### Mean nearest-neighbour distance, band gap and effective electron mass for crystals of four elements

The table below lists the mean nearest-neighbour distance, band gap and effective electron mass of 15 crystals of four elements, all calculated with vdW-DF-cx in SIESTA 5.4.2.

```
crystal             mean nearest-neighbour distance (Å)  band gap (eV)  electron mass (mₑ)
MgIn2GeN4 (I-4)                                  2.0004           0.81               0.104
Ga3InSe3S (P3m1)                                 2.5017           0.56               0.107
Zn3TeSeS (Cm)                                    2.4255           1.11               0.109
Mg2GaCuTe4 (I-42m)                               2.6595           0.89               0.120
Al2GaInN4 (P-42m)                                1.9553           1.96               0.205
MgAl2GeN4 (I-4)                                  1.9223           2.88               0.258
Cd4P6ICl (C2)                                    2.4355           1.11               0.308
ZrHfPb2O6 (I4mm)                                 2.1496           2.25               0.308
ZrSnPb2O6 (I4mm)                                 2.1643           2.35               0.317
Al2Ga2InP5 (Imm2)                                2.4024           1.49               0.351
Sc4ZnCdO8 (F-43m)                                2.0841           3.08               0.381
Li2WSnO6 (R3)                                    1.9548           2.46               0.731
KAl2TlF8 (Cmmm)                                  1.9967           5.09               0.735
Hf2SiSnO8 (Pmm2)                                 1.8054           3.36               1.095
LiLa4AgO8 (Cmmm)                                 2.1240           0.81               2.273
```

Here the band gap and the mean nearest-neighbour distance tend to move in opposite directions. A case that runs against it is Al2Ga2InP5, whose band gap of 1.49 eV exceeds the 0.81 eV of MgIn2GeN4, while its mean nearest-neighbour distance of 2.4024 Å is larger than the value for MgIn2GeN4, 2.0004 Å. If we separate the 4 crystals that contain aluminium from the rest, the mean band gap is 2.85 eV for the first group and 1.71 eV for the second. In this set, no crystal has a band gap above that of KAl2TlF8 (5.09 eV), and none has one below that of Ga3InSe3S (0.56 eV).

These results do not settle whether each crystal can be made, and a few of them exist only on paper.